This table gives calculated substitution energy, change in volume per atom and distance to the site's neighbours for 9 silver-doped crystals that contain silicon. The method is PET-OMat-S, and the program is UPET.

| crystal | crystal structure | defect | substitution energy (eV) | change in volume (%) | mean distance to neighbours (Å) |
|---|---|---|---|---|---|
| SiGeO4 | Cmmm | Ag-doped, cell of 24 atoms | 9.69 | 6.2 | 2.03 |
| Co3NiSi8 | Pm-3m | Ag-doped, cell of 48 atoms | 2.84 | 2.0 | 2.51 |
| CoNi3Si8 | Cmmm | Ag-doped, cell of 24 atoms | 3.16 | 4.2 | 2.51 |
| MgSiP2 | I-42d | Ag-doped, cell of 40 atoms | 1.54 | -0.2 | 2.52 |
| NiPtSi2 | P4mm | Ag-doped, cell of 32 atoms | 2.14 | 0.6 | 2.59 |
| BaPtSi3 | I4mm | Ag-doped, cell of 25 atoms | 2.07 | 1.4 | 2.63 |
| Pt4Si3Ge | Pm | Ag-doped, cell of 32 atoms | 1.89 | 0.8 | 2.75 |
| Pt2Si | I4/mmm | Ag-doped, cell of 24 atoms | 1.61 | 0.8 | 2.75 |
| PdPt3Si2 | C222 | Ag-doped, cell of 24 atoms | 1.51 | 1.0 | 2.75 |

Ag-doped SiGeO4 has the highest substitution energy in the table, 9.69 eV, and Ag-doped PdPt3Si2 has the lowest, at 1.51 eV. In general, the distance to the site's neighbours is smaller where the substitution energy is higher, though not in every case. The tendency does not hold for Ag-doped BaPtSi3 and Ag-doped MgSiP2. The substitution energy of Ag-doped BaPtSi3 is higher (2.07 eV against 1.54 eV), but its distance to the site's neighbours is larger (2.63 Å against 2.52 Å). For the substitution energy, the mean is 1.84 eV over the 5 crystals that contain platinum and 4.31 eV over all others. The defects are neutral, and their energies refer to atoms exchanged with the pure elements.